## Surface energy, band gap, electron affinity and ionisation energy across films that contain gallium

Below are 8 films that contain gallium. For each one, the table gives surface energy, band gap, electron affinity and ionisation energy. The values come from PBE calculations in GPAW.

| crystal | crystal structure | film | surface energy (J/m²) | band gap (eV) | electron affinity (eV) | ionisation energy (eV) |
|---|---|---|---|---|---|---|
| GaAlN2(100) | Pmn2_1 | 7.9 Å | 2.1 | 2.108 | 3.63 | 5.7 |
| GaN(10-10) | wurtzite | 8.4 Å | 1.8 | 1.522 | 4.18 | 5.7 |
| Al5GaSb6(010) | Cm | 19.8 Å | 0.6 | 0.716 | 4.04 | 4.8 |
| GaSe(11-20) | NiAs type | 7.7 Å | 0.1 | 0.657 | 4.31 | 5.0 |
| AlGa4Sb5(100) | Imm2 | 8.8 Å | 0.5 | 0.647 | 3.97 | 4.6 |
| Al2GaSb3(010) | Imm2 | 19.8 Å | 0.6 | 0.624 | 4.08 | 4.7 |
| VGaC2(10-10) | P6_3mc | 5.7 Å | 1.2 | 0.599 | 4.65 | 5.2 |
| GaAs(110) | zinc blende | 22.4 Å | 0.6 | 0.582 | 4.31 | 4.9 |

Group the crystals. 3 of them contain antimony, with a mean ionisation energy of 4.7 eV. The others give a mean of 5.3 eV. As a rule, a higher ionisation energy comes with a higher surface energy. The rule is not strict. The tendency does not hold for GaSe(11-20) and Al2GaSb3(010). The ionisation energy is 5.0 eV for GaSe(11-20) and 4.7 eV for Al2GaSb3(010). The surface energy is 0.1 J/m² for GaSe(11-20) and 0.6 J/m² for Al2GaSb3(010), so lower for GaSe(11-20).